Using GPAW 26.7.0 at the r2SCAN level, we computed the effective electron masses of 16 crystals that contain oxygen. The table collects these results. The mean atomic mass in the table is not a result of the calculations. It follows from the formula alone.

```
crystal     structure  electron mass (mₑ)  mean atomic mass (u)
Ba2ZrPbO6        I4/m                0.37                  66.9
PbSb2O6         P-31m                0.41                  60.7
BaSrCaWO6         I-4                1.02                  54.5
Ba3MgNb2O9      P-3m1                0.78                  51.1
SnO2             C2/c                0.30                  50.2
Sc2TeO2        I4/mmm                1.48                  49.9
Ba3ZrTi2O9       Pmm2                0.81                  49.5
Sr2NiMoO6        I4/m                1.25                  42.6
ZnCdSiO4         Imma                0.31                  38.6
Zn2SiO4         I-42d                0.35                  31.8
MgZnO2           Pmmn                0.30                  30.4
ZrSi2O6          C222                0.60                  27.0
Na6AsPO8          P23                0.48                  23.2
VPO5             C2/c                1.00                  23.1
P2O5             Fdd2                0.53                  20.3
SiO2           I4/mmm                0.62                  20.0
```

The mean atomic mass does not follow the effective electron mass in any recognisable way in this set. The 3 crystals that contain zinc have a mean effective electron mass of 0.32 mₑ, the others one of 0.74 mₑ.